Carbon vacancies: maximum shift of a host atom, defect formation energy and outward shift of the neighbours

UPET 0.3.1 calculations with PET-OMat-S give the maximum shift of a host atom, defect formation energy and outward shift of the neighbours listed here for 17 carbon vacancies.

```
crystal    crystal structure                                               defect  max. shift of a host atom (Å)  defect formation energy (eV)  mean outward shift of neighbours (Å)
Al3InC3                P-6m2            C vacancy (4-fold site), cell of 27 atoms                           0.26                        -0.968                                  0.13
Si3GeSnC3               P3m1           C vacancy (next to 1 Si), cell of 31 atoms                           0.22                        -0.442                                 -0.22
WSiC2                 P6_3mc            C vacancy (4-fold site), cell of 31 atoms                           0.54                         0.295                                  0.02
Ta2NbC3                P-3m1           C vacancy (next to 6 Ta), cell of 23 atoms                           0.05                         0.311                                  0.05
NbSi3C4                  R3m            C vacancy (site 2 of 4), cell of 31 atoms                           0.13                         0.575                                 -0.10
Al2TeC                   R3m                          C vacancy, cell of 27 atoms                           0.52                         0.674                                  0.20
TaSiC2                P6_3mc  C vacancy (next to 1 Si and 3 Ta), cell of 31 atoms                           0.45                         0.751                                  0.04
TiC                 P6_3/mmc                          C vacancy, cell of 31 atoms                           0.08                         1.604                                  0.05
Zr3CN2                 P-3m1                          C vacancy, cell of 23 atoms                           0.07                         1.655                                  0.07
Ti4CN3                 P-3m1                          C vacancy, cell of 31 atoms                           0.06                         1.879                                  0.06
Ti8C5                   R-3m            C vacancy (site 3 of 3), cell of 25 atoms                           0.07                         1.895                                  0.06
ZrHfCN                   R3m                          C vacancy, cell of 27 atoms                           0.10                         1.900                                  0.09
Si7C                    Amm2                          C vacancy, cell of 31 atoms                           0.35                         2.761                                  0.05
ZrSi5C6                   R3            C vacancy (site 4 of 4), cell of 23 atoms                           0.18                         2.826                                  0.17
TiNbAlC                P-6m2                          C vacancy, cell of 31 atoms                           0.06                         2.948                                  0.04
TiSi5C6                 P3m1            C vacancy (site 5 of 6), cell of 47 atoms                           0.10                         3.031                                  0.08
Si3C                    P3m1            C vacancy (site 1 of 2), cell of 31 atoms                           0.72                         3.162                                  0.27
```

Of all crystals here, the C vacancy in Si3C has the largest maximum shift of a host atom and the C vacancy in Ta2NbC3 the smallest. No clear trend links the outward shift of the neighbours to the maximum shift of a host atom in these crystals. Averaged over the 5 crystals that contain titanium, the maximum shift of a host atom is 0.07 Å. The remaining crystals average 0.30 Å.

Energies are given for neutral defects, taking the pure elements as the source and sink of atoms.